# Calculated density and mean nearest-neighbour distance for crystals of space group I4/mmm that contain palladium

Here we have 12 crystals of space group I4/mmm that contain palladium, and for each one the table lists the density and mean nearest-neighbour distance, which we calculated with SevenNet-l3i5 in SevenNet.

| crystal | density (g/cm³) | mean nearest-neighbour distance (Å) |
|---|---|---|
| CaPd2Si2 | 5.8 | 2.59 |
| Au3Pd5 | 14.2 | 2.84 |
| NdPd2As2 | 8.6 | 2.69 |
| AlPd7 | 10.5 | 2.74 |
| Pd | 11.3 | 2.74 |
| LaPd2Si2 | 7.3 | 2.63 |
| CaPd2As2 | 6.9 | 2.68 |
| Pd2BC2 | 7.5 | 1.70 |
| AuPd | 15.1 | 2.83 |
| LiTlPd2 | 10.5 | 2.83 |
| BaPd2As2 | 7.6 | 2.78 |
| La4Pd3O10 | 7.2 | 2.18 |

A crystal with a higher density here usually also has a larger mean nearest-neighbour distance, though it isn't a strict rule. Not every crystal fits, though. Pd2BC2 has a density of 7.5 g/cm³ against 6.9 g/cm³ for CaPd2As2, but its mean nearest-neighbour distance, at 1.70 Å, is smaller than the 2.68 Å of CaPd2As2. For mean nearest-neighbour distance, the two ends are Au3Pd5 at 2.84 Å and Pd2BC2 at 1.70 Å.